This table brings together the mean nearest-neighbour distance and work function of 7 films with (001) faces that contain copper. The numbers come from calculations with LDA in VASP.

```
crystal        crystal structure                     film  mean nearest-neighbour distance (Å)  work function (eV)
Ni3CuPt2(001)               P2/m                   18.7 Å                               2.5014                 5.8
NiCu(001)                   C2/m                   16.8 Å                               2.4088                 5.0
Cu(001)                      fcc                    8.9 Å                               2.4600                 4.8
FeNi2Cu(001)                   –   8 Å, Fe at the surface                               2.3588                 4.6
Al5Cu(001)                     –  13 Å, Al at the surface                               2.6436                 4.3
Sr2CuO4(001)              I4/mmm                    6.0 Å                               2.0804                 4.1
MgAl4Cu(001)                   –  13 Å, Mg at the surface                               2.6313                 3.7
```

Sorting by mean nearest-neighbour distance leaves the work function without a clear pattern.